## The transverse speed of sound and Young's modulus of crystals that contain oxygen, as calculated

Listed below are 10 crystals that contain oxygen with their transverse speed of sound and Young's modulus. All values were calculated with MACE-MPA-0 in MACE 0.3.16.

| crystal | structure | transverse speed of sound (km/s) | Young's modulus (GPa) |
|---|---|---|---|
| ScAlO3 | P4/mbm | 5.321 | 296.29 |
| Ba2SrHf2TiO9 | Cmmm | 3.683 | 243.81 |
| MgTa2SiO8 | P2 | 3.547 | 233.58 |
| BaSrNb2O6 | Fm-3m | 3.468 | 189.61 |
| ScAlBi2O6 | C2/m | 3.102 | 177.04 |
| SrAl2PbO6 | P4/mmm | 3.018 | 154.36 |
| Ca2LaTaO6 | C2/m | 2.995 | 133.71 |
| Li6CdO4 | P4_2/nmc | 3.611 | 107.46 |
| AlGaCd3SnO8 | Cm | 2.471 | 103.87 |
| MgZnGeO4 | I2_12_12_1 | 2.966 | 100.24 |

Where the Young's modulus is higher, the transverse speed of sound is mostly higher too. This does not hold for ScAlBi2O6 and Li6CdO4. The Young's modulus of ScAlBi2O6 is higher (177.04 GPa against 107.46 GPa), but its transverse speed of sound is lower, at 3.102 km/s against 3.611 km/s. The transverse speed of sound is highest for ScAlO3 (5.321 km/s) and lowest for AlGaCd3SnO8 (2.471 km/s).